Sheets that contain oxygen and their calculated band gap, electron affinity and ionisation energy

For this part of the work we calculated the band gap, electron affinity and ionisation energy of 12 sheets that contain oxygen, using HSE06@PBE as implemented in GPAW, and the results are collected in the table below. All calculations start from structures that had previously been relaxed with r2SCAN.

\begin{tabular}{lrrrr}
\hline
crystal & form & band gap (eV) & electron affinity (eV) & ionisation energy (eV) \\
\hline
ZrMo2O8 & single layer & 5.093 & 4.9 & 9.980 \\
SnO2 & single layer & 4.395 & 5.3 & 9.650 \\
CdMoTeO6 & single layer & 4.652 & 4.2 & 8.875 \\
BiClO & single layer & 3.741 & 4.4 & 8.154 \\
BiOF & single layer & 5.176 & 2.8 & 7.939 \\
BiBrO & single layer & 3.349 & 4.6 & 7.931 \\
SbPO4 & single layer & 5.947 & 1.7 & 7.669 \\
SbAsO4 & single layer & 5.134 & 2.4 & 7.548 \\
SnPHO3 & single layer & 5.241 & 1.6 & 6.879 \\
WO2 & single layer & 2.170 & 4.5 & 6.642 \\
Tl2O & parallel, Tl over O & 1.260 & 4.0 & 5.256 \\
SrO & single layer & 3.407 & 1.1 & 4.540 \\
\hline
\end{tabular}

On the whole, crystals with a higher ionisation energy also tend to have a larger electron affinity, although the trend is not without exceptions. Against this trend, BiOF combines a higher ionisation energy than WO2 (7.939 eV versus 6.642 eV) with an electron affinity that is smaller (2.8 eV versus 4.5 eV). BiOF and BiBrO have almost the same ionisation energy (7.939 eV and 7.931 eV), yet their electron affinity differs clearly, at 2.8 eV and 4.6 eV.